# Crystals that contain lithium: refractive index, birefringence and effective electron mass

Here you will find 6 crystals that contain lithium, each with its refractive index, birefringence and effective electron mass. None of these values are measured. They come from r2SCAN+D3(BJ) calculations run in the unnamed plane-wave code.

| crystal | long-wavelength refractive index | birefringence, extraordinary less ordinary index | electron mass (mₑ) |
|---|---|---|---|
| LiTaO2 (P6_3/mmc) | 2.72 | -1.15 | 1.6 |
| KLiTa2O6 (Fm-3m) | 2.19 | 0.00 | 0.4 |
| Na3Li5Se4 (P-43m) | 1.95 | 0.00 | 0.3 |
| NaLiTa2O6 (R3) | 1.93 | -0.32 | 2.5 |
| Na7LiSe4 (P-43m) | 1.89 | 0.00 | 0.3 |
| LiScO2 (R-3m) | 1.86 | -0.27 | 0.6 |

Averaging the birefringence over the 3 crystals that contain tantalum gives -0.49. The same average over the other crystals gives -0.09. Across the table, a larger effective electron mass tends to go with a lower birefringence. NaLiTa2O6 and LiTaO2 are an example where the tendency fails: the effective electron mass of NaLiTa2O6 is larger (2.5 mₑ against 1.6 mₑ), and still its birefringence, -0.32, is higher than the -1.15 found for LiTaO2.